Calculated layer spacing, effective hole mass and ionisation energy for sheets that contain sulfur

The table lists the layer spacing, effective hole mass and ionisation energy of 9 sheets that contain sulfur, calculated with r2SCAN+D3(BJ) in GPAW.

```
crystal	form	layer spacing (Å)	hole mass (mₑ)	ionisation energy (eV)
Hf3SeS5	2 layers	5.984	0.267	6.535
ZrS2	2 layers	5.868	0.288	6.769
PtSnS4	2 layers	5.695	0.449	6.345
SiS2	3 layers	5.548	0.626	5.863
MoS2	3 layers	6.163	0.824	5.550
WS2	2 layers	6.218	0.946	5.487
GaInSeS	2 layers	8.133	1.605	6.022
InS	2 layers	8.195	4.636	6.376
GaS	2 layers	7.769	4.708	6.168
```

As a tendency, the layer spacing was larger for crystals with a larger effective hole mass. SiS2 was an exception when compared with Hf3SeS5. Its effective hole mass was larger, 0.626 mₑ against 0.267 mₑ, and yet its layer spacing was smaller, 5.548 Å against 5.984 Å. The calculated layer spacing was largest for InS (8.195 Å) and smallest for SiS2 (5.548 Å).